## Computed mean nearest-neighbour distance and surface energy of films that contain titanium

The following mean nearest-neighbour distance and surface energy of 9 films that contain titanium were calculated with UPET at the PET-OMat-S level.

```
crystal          crystal structure    film  mean nearest-neighbour distance (Å)  surface energy (J/m²)
Ti2CN(010)                    C2/m   6.0 Å                                 2.00                    3.0
TiRu2W(110)                 P4/mmm  12.5 Å                                 2.61                    2.4
TiCrP(10-10)                 P-62m  22.0 Å                                 2.40                    2.4
Ti2AlCo2Ir(010)               Amm2   5.6 Å                                 2.46                    2.1
TiSiC2(11-20)                 P3m1   6.5 Å                                 1.87                    1.8
TiAl4Ni(010)                  Amm2   5.9 Å                                 2.57                    1.5
Zr2Ti2VN5(010)                Imm2   4.4 Å                                 2.09                    1.1
TiSe(001)                     Pnma  12.3 Å                                 2.53                    0.9
TiWO5(100)                  Pmn2_1   3.8 Å                                 1.82                    0.4
```

The surface energy and the mean nearest-neighbour distance show no clear relation in this table.